## Results for crystals of space group I-4: minimum direct gaps

We calculated minimum direct gaps for 12 crystals of space group I-4. The runs used PBE in GPAW. Results are in the table. Geometry relaxation was done with a different method, r2SCAN, before these calculations. The calculations do not give the mean atomic mass. The formula fixes it.

| crystal | minimum direct gap (eV) | mean atomic mass (u) |
|---|---|---|
| BPO4 | 7.84 | 17.6 |
| SiGeO4 | 4.96 | 27.5 |
| SnSiO4 | 3.61 | 35.1 |
| Na2HgI4 | 2.34 | 107.7 |
| Be4HgTe5 | 2.27 | 87.5 |
| HfSi4C5 | 1.99 | 35.1 |
| Sc2CdTe4 | 1.71 | 101.8 |
| Mg4HgTe5 | 1.60 | 93.6 |
| Al4SbAs2P | 1.11 | 51.3 |
| Zn4HgTe5 | 0.82 | 110.0 |
| Cd4HgTe5 | 0.39 | 128.8 |
| MgHg4S5 | 0.33 | 98.7 |

In most cases, a larger minimum direct gap goes with a lower mean atomic mass. An exception: Na2HgI4 has a larger minimum direct gap than Al4SbAs2P (2.34 eV, 1.11 eV), but a higher mean atomic mass (107.7 u, 51.3 u).